The following table gives surface energy and band gap for 15 films with (100) faces that contain nitrogen. These are calculated values, obtained with VASP at the PBEsol level.

| crystal | crystal structure | film | surface energy (J/m²) | band gap (eV) |
|---|---|---|---|---|
| In3As2N(100) | Imm2 | 4.0 Å | 0.482 | 1.55 |
| TaNO(100) | C2/m | 12.4 Å | 1.041 | 2.19 |
| YSc2InN4(100) | I-4m2 | 11.6 Å | 1.055 | 0.98 |
| Si2CN4(100) | Aea2 | 5.5 Å | 1.342 | 3.57 |
| GaInN2(100) | Pmn2_1 | 10.0 Å | 1.410 | 0.83 |
| ZrHfTi2N4(100) | I4/mmm | 11.0 Å | 1.499 | 0.00 |
| AlIn2N3(100) | Cmc2_1 | 5.1 Å | 1.694 | 0.39 |
| ZrHf5N6(100) | C2/m | 13.5 Å | 1.696 | 0.00 |
| Nb4N3(100) | I4/mmm | 4.4 Å | 1.774 | 0.00 |
| InAlN2(100) | Pna2_1 | 14.3 Å | 1.781 | 1.01 |
| Hf2TiN3(100) | C2/m | 19.9 Å | 1.818 | 0.00 |
| Sc2AlIn2N5(100) | C2/m | 13.7 Å | 2.632 | 0.00 |
| Y2Sc2InN5(100) | C2/m | 4.8 Å | 3.032 | 0.00 |
| Nb2AlN3(100) | C2/m | 4.7 Å | 3.048 | 0.00 |
| Sc5InN6(100) | C2/m | 4.8 Å | 3.141 | 0.00 |

The data suggest that the band gap is generally smaller for crystals with a higher surface energy. Compare InAlN2(100) with ZrHfTi2N4(100): surface energy 1.781 J/m² against 1.499 J/m², band gap 1.01 eV against 0.00 eV. Here the higher surface energy comes with a larger band gap, contrary to the tendency. Of the crystals listed, Sc5InN6(100) has the highest surface energy (3.141 J/m²) and In3As2N(100) the lowest (0.482 J/m²). For the 4 entries that contain scandium, the mean surface energy is 2.465 J/m². The remaining entries have a mean of 1.599 J/m².